### Crystals that contain phosphorus: elastic constant C44 and transverse speed of sound

What follows is a table of 18 crystals that contain phosphorus together with their elastic constant C44 and transverse speed of sound. The values are not measured but calculated, using LDA as implemented in SIESTA 5.4.2.

| crystal | C44 (GPa) | transverse speed of sound (km/s) |
|---|---|---|
| B2PN (P-4m2) | 258.4 | 8.27 |
| B2AsP (P-4m2) | 164.8 | 5.83 |
| Zr2PC (P4/mmm) | 91.3 | 4.53 |
| GaP (zinc blende) | 68.9 | 3.60 |
| Zn2SiSnP4 (I-4) | 63.3 | 3.42 |
| Ga2AsP (P-4m2) | 62.3 | 3.21 |
| Ga3As2P (I-4m2) | 60.7 | 3.10 |
| Ir2P (antifluorite) | 57.1 | 2.57 |
| Al3As2P (I-4m2) | 56.3 | 3.61 |
| GaInP2 (P-4m2) | 54.1 | 3.04 |
| AlIn2P3 (I-4m2) | 49.4 | 3.02 |
| In3As2P (I-4m2) | 39.1 | 2.34 |
| Al2AsP (R3m) | 38.5 | 3.76 |
| Ga2InAs2P (P3m1) | 34.9 | 2.75 |
| Ru2P (antifluorite) | 32.1 | 2.56 |
| In4Sb3P (P-43m) | 29.0 | 2.01 |
| Mg3P (Cu3Au type) | 25.8 | 2.84 |
| In2BiP (P-4m2) | 23.1 | 1.76 |

Among these crystals the transverse speed of sound is highest for B2PN, at 8.27 km/s, and lowest for In2BiP, at 1.76 km/s. The transverse speed of sound broadly follows the elastic constant C44, so that crystals whose elastic constant C44 is higher tend to have a transverse speed of sound that is higher too. The tendency does not hold everywhere. Compared with Al2AsP, Ga3As2P has the higher elastic constant C44 (60.7 GPa against 38.5 GPa) but a transverse speed of sound that is lower, 3.10 km/s against 3.76 km/s.